This table holds calculated values of Debye temperature, bulk modulus and density for 11 crystals that contain phosphorus. The calculations used SevenNet-l3i5 and were run in SevenNet.

| crystal | structure | elastic Debye temperature (K) | bulk modulus (GPa) | density (g/cm³) |
|---|---|---|---|---|
| Ba3MgP2O | P4/mmm | 205.79 | 34.3 | 3.73 |
| In2TlP3 | P3m1 | 266.32 | 50.5 | 5.42 |
| TaNbP2 | Pmma | 285.60 | 160.4 | 8.66 |
| Sr3Si2P4 | C2/c | 314.94 | 47.1 | 3.24 |
| Al3Ga3As5P | Cm | 321.33 | 65.0 | 4.16 |
| AgSi2P3 | Cm | 328.91 | 69.8 | 3.67 |
| Mg3Si2GeP6 | C2 | 365.51 | 66.6 | 2.47 |
| MoP2 | C2/m | 437.75 | 170.6 | 5.88 |
| MoP2 | Cmc2_1 | 440.36 | 167.2 | 5.86 |
| Ta2NbP3 | P-62m | 470.96 | 199.1 | 9.47 |
| GaInP2N4O2 | P1 | 487.60 | 105.9 | 4.33 |

Of all entries, Ta2NbP3 has the highest density, 9.47 g/cm³, and Mg3Si2GeP6 the lowest, 2.47 g/cm³. In most pairs of crystals, the one with the higher bulk modulus also has the higher density. AgSi2P3 and In2TlP3 go against this tendency. AgSi2P3 has the higher bulk modulus (69.8 GPa against 50.5 GPa), yet its density, 3.67 g/cm³, is lower than that of In2TlP3, 5.42 g/cm³. Averaged over the 3 crystals that contain silicon, the density is 3.13 g/cm³. The remaining crystals average 5.94 g/cm³.